Here we compare 16 crystals of space group P-4m2 that contain antimony. For each one the table gives the density and volume per atom. The values come from PET-OMat-S calculations in UPET. We cannot tell from these calculations whether all the crystals can be made. Some of them are so far only on paper.

```
crystal     density (g/cm³)  volume per atom (Å³)
Al2GaBiSb4              5.1                 33.49
Al2GaTlSb4              5.3                 32.22
In6Sb5N                 5.6                 32.17
Al2BiSb                 5.0                 31.81
Ga3InSb4                5.3                 31.59
AlSbAs2                 4.3                 28.62
LiAgSnSb2               5.6                 28.44
Al3Sb2As                4.0                 27.88
Ga3Sb2As                5.2                 27.87
La2MoSbSe2              6.7                 27.13
In4SbP2N                5.3                 25.53
Ca2AgAuSb4              7.1                 25.46
La2CuIrSb4              8.3                 25.43
GaAu2Sn2Sb              9.1                 24.91
ErYNi2Sb2               8.1                 21.15
V2AgSb3                 8.1                 19.75
```

Crystals with a larger volume per atom mostly have a lower density. An exception is Al2GaTlSb4 against Al3Sb2As. Its volume per atom is larger (32.22 Å³ against 27.88 Å³), yet its density is higher (5.3 g/cm³ against 4.0 g/cm³). Compare the mean atomic masses: 101.89 u for Al2GaTlSb4 and 66.56 u for Al3Sb2As. The heavier atoms of Al2GaTlSb4 more than make up for its larger volume per atom. That is why Al2GaTlSb4 is the denser crystal. In6Sb5N and Ga3Sb2As also break the trend. In6Sb5N has the larger volume per atom, 32.17 Å³ against 27.87 Å³. Yet its density is higher than that of Ga3Sb2As, 5.6 g/cm³ against 5.2 g/cm³. In6Sb5N packs its atoms less tightly than Ga3Sb2As does, but it is still denser. The reason is mass: 109.31 u per atom on average for In6Sb5N, 87.94 u for Ga3Sb2As. With density as mass over volume per atom, the heavier atoms win. The 5 crystals that contain aluminium have a mean volume per atom of 30.80 Å³. The others have a mean of 26.31 Å³. Al2GaBiSb4 has the largest volume per atom in the table, at 33.49 Å³. V2AgSb3 has the smallest, at 19.75 Å³. A similar volume per atom does not mean a similar density. In4SbP2N has 25.53 Å³ and La2CuIrSb4 has 25.43 Å³, but the density is 5.3 g/cm³ for In4SbP2N and 8.3 g/cm³ for La2CuIrSb4.